Crystals of space group P6_3/m: volume per atom and density

For 12 crystals of space group P6_3/m, the volume per atom and density were calculated with PBE using the unnamed code, and the results are collected in the table below. Unlike the other columns, the mean atomic mass is taken from the formula rather than from the calculations.

```
crystal	volume per atom (Å³)	mean atomic mass (u)	density (g/cm³)
Be3Se4	21.3	48.99	3.81
Si4C3	12.7	21.20	2.77
LiC3	15.7	10.74	1.14
Ge3P4	24.2	48.83	3.35
Si3N4	10.6	20.04	3.14
Al6W	15.8	49.39	5.18
Ru3Si	13.6	82.82	10.10
Be3Bi	15.2	59.00	6.47
SiSe3	31.6	66.25	3.48
Si3F	14.2	25.81	3.02
NbH3	7.8	23.98	5.12
In3Mo3Te	23.4	108.56	7.69
```

The density ranges from 1.14 g/cm³ for LiC3 up to 10.10 g/cm³ for Ru3Si. The density and the mean atomic mass broadly rise together: entries whose density is higher mostly have a mean atomic mass that is higher too. An exception is Al6W compared with SiSe3: although the density of Al6W is higher (5.18 g/cm³ against 3.48 g/cm³), its mean atomic mass is lower (49.39 u against 66.25 u). Volume per atom decides the comparison here. At 31.6 Å³ for SiSe3 and 15.8 Å³ for Al6W, it more than offsets the heavier atoms of SiSe3, which is why SiSe3 is less dense. The comparison of NbH3 with Ge3P4 gives a further counter-example. The density of NbH3 is higher (5.12 g/cm³ versus 3.35 g/cm³), yet its mean atomic mass is lower, at 23.98 u as opposed to 48.83 u. Ge3P4 has heavier atoms than NbH3, yet each occupies 24.2 Å³ on average against 7.8 Å³. This larger volume per atom accounts for its lower density.